The table below gives the volume per atom and density of 9 crystals that contain cobalt, as calculated with PBEsol in VASP. The mean atomic mass given in the table is determined by the composition alone and does not derive from the calculations.

| crystal | structure | mean atomic mass (u) | volume per atom (Å³) | density (g/cm³) |
|---|---|---|---|---|
| K2CoI4 | P2_1/m | 92.1 | 39.0 | 3.919 |
| CoTe2 | Pa-3 | 104.7 | 19.9 | 8.739 |
| SrLi9Co2 | P6/mmm | 22.3 | 18.1 | 2.054 |
| Lu2Al8Co | P4/mmm | 56.8 | 17.0 | 5.539 |
| CoNi2Ge6 | Immm | 68.0 | 14.9 | 7.579 |
| TiCoNiSi2 | I-4m2 | 44.3 | 12.5 | 5.884 |
| CoNiGe | P6_3/mmc | 63.4 | 11.3 | 9.349 |
| Co8SiGe3 | Imm2 | 59.8 | 10.9 | 9.108 |
| FeCoNi2 | P4/mmm | 58.0 | 10.6 | 9.119 |

Crystals with a larger volume per atom tend, on the whole, to have a lower density. An exception is found in CoTe2 and Lu2Al8Co. The volume per atom of CoTe2 is larger (19.9 Å³ against 17.0 Å³), but its density, at 8.739 g/cm³, is higher than that of Lu2Al8Co, at 5.539 g/cm³. The higher density of CoTe2 compared with Lu2Al8Co follows from its mean atomic mass. At 104.7 u against 56.8 u, this outweighs the larger volume per atom of CoTe2. The highest density in the table belongs to CoNiGe (9.349 g/cm³). The lowest is that of SrLi9Co2 (2.054 g/cm³).